# Crystals of four elements, maximum atomic spin moment, degree of spin polarisation near the Fermi level and formation energy

Values for maximum atomic spin moment, degree of spin polarisation near the Fermi level and formation energy of 9 crystals of four elements come from PBEsol calculations run in GPAW. Mean atomic masses are from the formulas, not from the runs.

| crystal | structure | max. spin moment of an atom (μB) | degree of spin polarisation (%) | mean atomic mass (u) | formation energy (eV/atom) |
|---|---|---|---|---|---|
| NbMnTlCo | F-43m | 2.05 | 18.22 | 103 | 0.2647 |
| Sr2Mn2ZnPb3 | I4mm | 3.34 | 24.57 | 122 | 0.0775 |
| Rb2VAsP | Immm | 1.68 | 26.63 | 66 | -0.1109 |
| Y2MnFePb2 | P-4m2 | 3.29 | 37.42 | 117 | -0.1419 |
| Mn2AlGaGe2 | P4mm | 1.72 | 68.91 | 59 | -0.1894 |
| FeMoSbP | P3m1 | 1.02 | 52.66 | 76 | -0.2348 |
| Y2MnNiPb2 | P-4m2 | 3.40 | 43.27 | 118 | -0.2985 |
| Y2MnIrPb2 | P-4m2 | 3.33 | 27.05 | 140 | -0.3135 |
| LaFe2BiO6 | R3 | 3.43 | 100.00 | 56 | -1.8379 |

The formation energy and the degree of spin polarisation near the Fermi level tend to move in opposite directions: higher formation energy, lower degree of spin polarisation near the Fermi level. Compare Mn2AlGaGe2 and Y2MnIrPb2: the formation energy of Mn2AlGaGe2 is higher (-0.1894 eV/atom against -0.3135 eV/atom), while its degree of spin polarisation near the Fermi level is higher (68.91 % against 27.05 %). The 3 crystals that contain iron have a mean degree of spin polarisation near the Fermi level of 63.36 %, the others 34.77 %.

Some of these crystals exist only on paper, and calculations of this kind can't show which of them can be made.